We ran r2SCAN calculations in GPAW 26.7.0 for 9 films with (11-20) faces, and the table gives their work function and density of states near the Fermi level.

```json
[
  {"crystal": "Y2C(11-20)", "crystal structure": "R-3m", "film": "10.7 Å", "work function (eV)": 2.8, "DOS within 0.2 eV of the Fermi level (states/eV per atom)": 0.8},
  {"crystal": "CaSiGe(11-20)", "crystal structure": "R3m", "film": "7.8 Å", "work function (eV)": 3.2, "DOS within 0.2 eV of the Fermi level (states/eV per atom)": 0.4},
  {"crystal": "NbVC(11-20)", "crystal structure": "P3m1", "film": "7.5 Å", "work function (eV)": 3.4, "DOS within 0.2 eV of the Fermi level (states/eV per atom)": 0.7},
  {"crystal": "Ta2C(11-20)", "crystal structure": "CdI2 type", "film": "7.7 Å", "work function (eV)": 3.6, "DOS within 0.2 eV of the Fermi level (states/eV per atom)": 0.6},
  {"crystal": "ZrB2(11-20)", "crystal structure": "P6/mmm", "film": "7.9 Å", "work function (eV)": 4.0, "DOS within 0.2 eV of the Fermi level (states/eV per atom)": 0.4},
  {"crystal": "V2SiC(11-20)", "crystal structure": "R-3m", "film": "8.6 Å", "work function (eV)": 4.1, "DOS within 0.2 eV of the Fermi level (states/eV per atom)": 0.7},
  {"crystal": "IrRu(11-20)", "crystal structure": "R-3m", "film": "4.0 Å", "work function (eV)": 4.6, "DOS within 0.2 eV of the Fermi level (states/eV per atom)": 1.2},
  {"crystal": "PtRu(11-20)", "crystal structure": "WC type", "film": "8.2 Å", "work function (eV)": 5.0, "DOS within 0.2 eV of the Fermi level (states/eV per atom)": 1.4},
  {"crystal": "Co2NiSi6(11-20)", "crystal structure": "P-3m1", "film": "7.5 Å", "work function (eV)": 5.1, "DOS within 0.2 eV of the Fermi level (states/eV per atom)": 0.5}
]
```

For the work function, the two ends of the table are Y2C(11-20) at 2.8 eV and Co2NiSi6(11-20) at 5.1 eV. Knowing the work function of a crystal in this table tells little about its density of states near the Fermi level. For the 4 crystals that contain carbon, the mean work function is 3.5 eV. For all other crystals it is 4.4 eV.